This table contains calculated values of maximum shift of a host atom and outward shift of the neighbours for 13 point defects in crystals that contain tin. All calculations were done in VASP 6.6.1 using PBE.

| crystal | crystal structure | defect | max. shift of a host atom (Å) | mean outward shift of neighbours (Å) |
|---|---|---|---|---|
| Si3Sn | R3 | Sn vacancy (site 3 of 3), cell of 23 atoms | 1.99 | −0.6 |
| LiSn2SbO6 | R3 | Sn vacancy (site 2 of 2), cell of 29 atoms | 0.90 | 0.3 |
| SiGe2Sn | P3m1 | Sn vacancy (site 3 of 3), cell of 35 atoms | 0.55 | −0.4 |
| Si4Ge3Sn | Cm | Sn-on-Si antisite (next to 2 Ge and 2 Si), cell of 32 atoms | 0.18 | 0.2 |
| Si5SnC6 | P3m1 | C vacancy (site 3 of 6), cell of 35 atoms | 0.18 | 0.0 |
| Si7Sn | R3m | Sn-on-Si antisite (site 4 of 7), cell of 32 atoms | 0.17 | 0.2 |
| SiSn3O8 | Cmmm | O vacancy (next to 3 Sn), cell of 23 atoms | 0.17 | −0.1 |
| GeSnO4 | I-4m2 | Sn-on-Ge antisite, cell of 30 atoms | 0.16 | 0.1 |
| LuNi4Sn | F-43m | Lu-on-Ni antisite, cell of 24 atoms | 0.13 | 0.1 |
| AgSnSe2 | R-3m | Se vacancy, cell of 27 atoms | 0.12 | 0.1 |
| NbSnS2 | P6_3/mmc | Sn-on-Nb antisite, cell of 32 atoms | 0.11 | 0.1 |
| Si3Ge3Sn2 | Pm | Ge-on-Si antisite (next to 1 Ge and 3 Sn), cell of 32 atoms | 0.04 | 0.0 |
| Mg6HgSn | P4/mmm | Hg-on-Sn antisite, cell of 32 atoms | 0.04 | 0.0 |

A clear trend of the outward shift of the neighbours with the maximum shift of a host atom is not found for these crystals.